### On the ionisation energy and band gap of films that contain oxygen

The table below collects the ionisation energy and band gap of 8 films that contain oxygen, all of them calculated with PBE in VASP 6.6.1. All structures had first been relaxed with r2SCAN, and the present calculations were carried out on these relaxed structures.

| crystal | crystal structure | film | ionisation energy (eV) | band gap (eV) |
|---|---|---|---|---|
| SiO2(0001) | P3_221 | 9.1 Å | 8.3 | 3.82 |
| HfO2(001) | Pbca | 5.1 Å | 7.3 | 3.27 |
| LuVO4(001) | I4_1/a | 5.5 Å | 7.4 | 2.97 |
| GeO2(100) | Pbcn | 4.3 Å | 8.1 | 2.26 |
| LaTaSiGeO8(100) | I-4m2 | 3.5 Å | 6.7 | 1.96 |
| Ta2O5(010) | Pmmn | 6.5 Å | 5.6 | 1.96 |
| TiO2(110) | P4_2/mnm | 16.2 Å | 7.2 | 1.67 |
| Nb2O5(010) | Pmmn | 19.3 Å | 5.8 | 1.24 |

Comparing the ionisation energy with the band gap, one finds that the two mostly rise together, a higher ionisation energy going with a larger band gap in most of the table. A departure from this tendency is seen for GeO2(100) and HfO2(001). Of the two, GeO2(100) has the higher ionisation energy, 8.1 eV compared with 7.3 eV, whereas its band gap, 2.26 eV, is smaller than the 3.27 eV of HfO2(001).